Crystals of two elements: electron–phonon coupling constant, Drude plasma energy, shear modulus and phonon-limited resistivity at 300 K

What follows is a table of 10 crystals of two elements, each given with its electron–phonon coupling constant, Drude plasma energy, shear modulus and phonon-limited resistivity at 300 K. None of these figures was measured: they come from calculations with r2SCAN, carried out in the unnamed code.

| crystal | structure | electron–phonon coupling λ | Drude plasma energy (eV) | shear modulus (GPa) | resistivity from phonons at 300 K (μΩ cm) |
|---|---|---|---|---|---|
| NbMo3 | P4/mmm | 0.3 | 7.642 | 108 | 5 |
| TaMo | CsCl type | 0.3 | 8.036 | 75 | 5 |
| TaW | Cmmm | 0.4 | 7.774 | 71 | 8 |
| ZrAl3 | Cu3Au type | 0.4 | 6.803 | 74 | 10 |
| SnSb | rock salt | 0.6 | 8.662 | 31 | 11 |
| ScH2 | fluorite | 0.3 | 4.850 | 75 | 15 |
| ZrSi2 | Cmcm | 0.2 | 3.752 | 99 | 17 |
| Ti2N | rutile | 0.4 | 3.913 | 122 | 24 |
| LaTe | rock salt | 0.5 | 4.943 | 23 | 30 |
| LaAl2 | cubic Laves | 0.7 | 3.787 | 49 | 51 |

Among these crystals, Ti2N has the highest shear modulus, at 122 GPa, and LaTe the lowest, at 23 GPa. Crystals with a larger electron–phonon coupling constant tend, on the whole, to have a lower shear modulus. One departure from the rule concerns Ti2N and TaMo. Although Ti2N has the larger electron–phonon coupling constant (0.4, compared with 0.3), its shear modulus of 122 GPa is higher than the 75 GPa of TaMo. Also at odds with the trend are LaAl2 and LaTe. The electron–phonon coupling constant of LaAl2, 0.7, is larger than that of LaTe, 0.5, whereas the shear modulus of LaAl2, 49 GPa, is higher than the 23 GPa found for LaTe.